Comparison of crystals that contain selenium by density, net spin moment per atom and mean nearest-neighbour distance

The table lists the density, net spin moment per atom and mean nearest-neighbour distance of 10 crystals that contain selenium, calculated with rev-vdW-DF2 in VASP 6.6.1.

| crystal | structure | density (g/cm³) | net moment per atom (μB) | mean nearest-neighbour distance (Å) |
|---|---|---|---|---|
| V3WTe6Se2 | P3m1 | 7.3 | 0.2 | 2.66 |
| VMo3Te3Se5 | P3m1 | 7.0 | 0.1 | 2.58 |
| ZrCrSe4 | P2/m | 5.7 | 0.4 | 2.55 |
| VPtSnSe6 | P3m1 | 6.9 | 0.1 | 2.60 |
| V2WMoSe8 | P-6m2 | 6.9 | 0.1 | 2.52 |
| VPt2Se3S3 | P3m1 | 7.3 | 0.1 | 2.46 |
| Re4Te2Se3S3 | P3m1 | 9.1 | 0.0 | 2.51 |
| V4Te7Se | P3m1 | 6.7 | 0.3 | 2.67 |
| CrMoSnSe6 | P3m1 | 6.2 | 0.2 | 2.59 |
| CrPSe3 | C2/m | 4.9 | 0.6 | 2.39 |

Re4Te2Se3S3 has the highest density in the table, at 9.1 g/cm³, and CrPSe3 the lowest, at 4.9 g/cm³. Crystals with a larger net spin moment per atom tend to have a lower density. Compared with VPtSnSe6, V3WTe6Se2 has a larger net spin moment per atom (0.2 μB against 0.1 μB) but a higher density (7.3 g/cm³ against 6.9 g/cm³), contrary to the trend. Splitting the table into the 3 crystals that contain chromium and the rest gives a mean density of 5.6 g/cm³ for the first group and 7.3 g/cm³ for the second.